Data set of maximum zone-centre phonon frequency without LO shift and bulk modulus for crystals of three elements

The maximum zone-centre phonon frequency without LO shift and bulk modulus given here for 10 crystals of three elements were obtained by calculation, using SevenNet-0 as implemented in SevenNet.

```json
[
  {"crystal": "SiGeO4", "structure": "Cmmm", "max. phonon at Γ, no LO shift (cm⁻¹)": 868, "bulk modulus (GPa)": 247},
  {"crystal": "TiSi3C4", "structure": "P3m1", "max. phonon at Γ, no LO shift (cm⁻¹)": 835, "bulk modulus (GPa)": 202},
  {"crystal": "TaSi3C4", "structure": "P3m1", "max. phonon at Γ, no LO shift (cm⁻¹)": 819, "bulk modulus (GPa)": 200},
  {"crystal": "ScGaN2", "structure": "R-3m", "max. phonon at Γ, no LO shift (cm⁻¹)": 644, "bulk modulus (GPa)": 206},
  {"crystal": "Nb3RuO8", "structure": "R-3", "max. phonon at Γ, no LO shift (cm⁻¹)": 516, "bulk modulus (GPa)": 223},
  {"crystal": "Fe2NiPt", "structure": "R-3m", "max. phonon at Γ, no LO shift (cm⁻¹)": 312, "bulk modulus (GPa)": 194},
  {"crystal": "NiRuGe2", "structure": "P2_1", "max. phonon at Γ, no LO shift (cm⁻¹)": 257, "bulk modulus (GPa)": 133},
  {"crystal": "MnFe7Pt8", "structure": "Cmmm", "max. phonon at Γ, no LO shift (cm⁻¹)": 241, "bulk modulus (GPa)": 156},
  {"crystal": "Ni2BiSb", "structure": "P-6m2", "max. phonon at Γ, no LO shift (cm⁻¹)": 203, "bulk modulus (GPa)": 104},
  {"crystal": "Na3I2Cl", "structure": "P-3m1", "max. phonon at Γ, no LO shift (cm⁻¹)": 167, "bulk modulus (GPa)": 17}
]
```

Of all crystals in the table, SiGeO4 has the highest bulk modulus (247 GPa) and Na3I2Cl the lowest (17 GPa). In most cases, a crystal whose maximum zone-centre phonon frequency without LO shift is higher also has a bulk modulus that is higher, although there are exceptions.

Not every pair follows the trend. TiSi3C4, whose maximum zone-centre phonon frequency without LO shift is higher than that of Nb3RuO8 (835 cm⁻¹ versus 516 cm⁻¹), has a bulk modulus of 202 GPa, which is lower than the 223 GPa found for Nb3RuO8. The 3 crystals that contain silicon have a mean bulk modulus of 216 GPa, and the others one of 148 GPa.